# Band gaps computed for crystals of space group R3m

What follows are calculated band gaps for 15 crystals of space group R3m. I did the calculations in VASP 6.6.1 at the mBJ level. I should mention that the geometries were relaxed beforehand with PBEsol. The column with the mean atomic mass is taken from the formula, not from the calculations.

```
crystal      mean atomic mass (u)  band gap (eV)
Cd4Te3Se                    113.9          1.500
GaInP2                       61.6          1.695
ZnAlInO4                     38.7          2.158
BaTiO3                       46.6          3.152
SnPbSeS                     109.2          0.238
SiC3                         16.0          2.337
KNaTaNbO6                    43.2          3.221
CsGeI3                      117.2          0.597
ZrHf2Ge2O10                  50.2          2.850
ZnAlGaO4                     32.3          3.562
CdHgS2                       94.3          1.401
MgCdSeS                      61.9          1.906
GaAlSb2                      85.1          1.159
Ge2SiN4                      32.8          3.342
CdZnS2                       60.5          2.937
```

I see a general trend: a higher mean atomic mass usually comes with a smaller band gap. Compare KNaTaNbO6 with SiC3. The mean atomic mass of KNaTaNbO6 is 43.2 u, that of SiC3 16.0 u, but the band gap of KNaTaNbO6, 3.221 eV, is larger than that of SiC3, 2.337 eV.

A further case is CdZnS2 compared with ZnAlInO4. With 60.5 u against 38.7 u, CdZnS2 has a higher mean atomic mass, though its band gap is larger, at 2.937 eV for CdZnS2 and 2.158 eV for ZnAlInO4. The 5 crystals that contain oxygen have a mean band gap of 2.989 eV. For the others it is 1.711 eV. Of all the crystals here, ZnAlGaO4 has the largest band gap, 3.562 eV, and SnPbSeS the smallest band gap, 0.238 eV.